## Computed values for silicon-doped crystals: change in volume per atom and distance to the site's neighbours

We look at 8 silicon-doped crystals in this table. The columns hold the change in volume per atom and distance to the site's neighbours. Every value was calculated with the unnamed plane-wave code using PBE.

| crystal | crystal structure | defect | change in volume (%) | mean distance to neighbours (Å) |
|---|---|---|---|---|
| GaBO3 | R-3c | Si-doped, cell of 40 atoms | 3.400 | 1.6680 |
| SrHgPBr | Pmm2 | Si-doped, cell of 32 atoms | -1.669 | 2.3756 |
| SrAuAs | Cmcm | Si-doped, +3% biaxial strain in the (10-10) plane, cell of 24 atoms | -0.983 | 2.4655 |
| ScHf3Al12 | P4mm | Si-doped, cell of 32 atoms | -0.655 | 2.9210 |
| Al4SbAs2P | P-42m | Si-doped, cell of 64 atoms | 0.380 | 2.4586 |
| GaInHgTe4 | I-4 | Si-doped, cell of 35 atoms | -1.181 | 2.5975 |
| Zr2NbMoC4 | C2/m | Si-doped, cell of 32 atoms | 3.429 | 2.5322 |
| In2O3 | R-3c | Si-doped, cell of 30 atoms | -2.616 | 1.8843 |

Look at the change in volume per atom and distance to the site's neighbours columns side by side. No clear trend appears in this set. Start with the extremes. Si-doped Zr2NbMoC4 has the largest change in volume per atom in the table, at 3.429 %. Si-doped In2O3 has the smallest, at -2.616 %. Si-doped GaBO3 and Si-doped Zr2NbMoC4 have nearly equal change in volume per atom, 3.400 % and 3.429 %. Yet for Si-doped GaBO3 the distance to the site's neighbours is 1.6680 Å, and for Si-doped Zr2NbMoC4 it is 2.5322 Å.